### Results on band gap, mean nearest-neighbour distance and density for crystals of space group Cc that contain sulfur

So far, 12 crystals of space group Cc that contain sulfur have been calculated with PBE in CP2K, and their band gap, mean nearest-neighbour distance and density are listed in the table.

| crystal | band gap (eV) | mean nearest-neighbour distance (Å) | density (g/cm³) |
|---|---|---|---|
| Au2PbS3 | 0.35 | 2.39 | 5.51 |
| InHgAsS3 | 0.77 | 2.45 | 5.07 |
| Ga2SeS2 | 0.97 | 2.35 | 3.94 |
| Au2SnS3 | 1.00 | 2.37 | 5.11 |
| AlCuSeS | 1.10 | 2.33 | 4.08 |
| Zn4SnS6 | 1.29 | 2.39 | 3.83 |
| Au2SiS3 | 1.41 | 2.22 | 5.34 |
| AlAgSeS | 1.41 | 2.39 | 4.35 |
| AlAuSeS | 1.72 | 2.35 | 5.82 |
| ScBS2O | 2.12 | 1.71 | 3.00 |
| Al2S3 | 2.75 | 2.23 | 2.24 |
| ScBSO2 | 3.05 | 1.62 | 3.14 |

The largest band gap in the table belongs to ScBSO2, at 3.05 eV, and the smallest to Au2PbS3, at 0.35 eV. Where the band gap is larger, the mean nearest-neighbour distance is usually smaller. The trend does not hold for AlAgSeS and Ga2SeS2. Although AlAgSeS has the larger band gap (1.41 eV against 0.97 eV), its mean nearest-neighbour distance is larger: 2.39 Å against 2.35 Å. Along AlCuSeS 1.10 eV, AlAgSeS 1.41 eV, AlAuSeS 1.72 eV, one element is replaced by the next one down its group, and the band gap goes up at each step.